Listed are 6 crystals of space group I4_1/a with their lattice parameter a and effective electron mass, all computed at the PBEsol level in ABINIT.

| crystal | a (Å) | electron mass (mₑ) |
|---|---|---|
| VInO4 | 4.8983 | 1.089 |
| YAsO4 | 4.9819 | 0.488 |
| LiLuF4 | 5.1133 | 0.558 |
| LiYF4 | 5.1566 | 0.620 |
| YTaO4 | 5.1667 | 1.750 |
| Li4PH | 5.2751 | 0.333 |

The largest lattice parameter a belongs to Li4PH (5.2751 Å), the smallest lattice parameter a to VInO4 (4.8983 Å). Knowing the effective electron mass says little here about the lattice parameter a. Mean lattice parameter a: 5.0156 Å for the 3 crystals that contain oxygen, 5.1817 Å for the rest.